The table below lists mean nearest-neighbour distance and surface energy for 9 films with (110) faces. All values were calculated with PET-OMAD-S in UPET 0.3.1.

```
crystal        crystal structure    film  mean nearest-neighbour distance (Å)  surface energy (J/m²)
LaHg(110)              CsCl type  11.1 Å                                 3.27                    0.6
BaCl2(110)              fluorite   7.7 Å                                 3.07                    0.3
CdPb4Te5(110)               I4/m   7.1 Å                                 2.94                    0.3
LuAuSn(110)         half-Heusler  11.8 Å                                 2.80                    1.2
TaMo4(110)                  I4/m   9.9 Å                                 2.61                    3.3
MgS(110)               rock salt  11.0 Å                                 2.50                    1.0
AlAs(110)            zinc blende  10.1 Å                                 2.44                    0.8
ZrHfC2(110)               P4/mmm   9.4 Å                                 2.26                    1.9
Hf3CN2(110)               I4/mmm  11.4 Å                                 2.21                    1.6
```

Crystals with a higher surface energy tend to have a smaller mean nearest-neighbour distance. An exception appears for LuAuSn(110) and AlAs(110), where LuAuSn(110) has the higher surface energy (1.2 J/m² against 0.8 J/m²) but a larger mean nearest-neighbour distance (2.80 Å against 2.44 Å).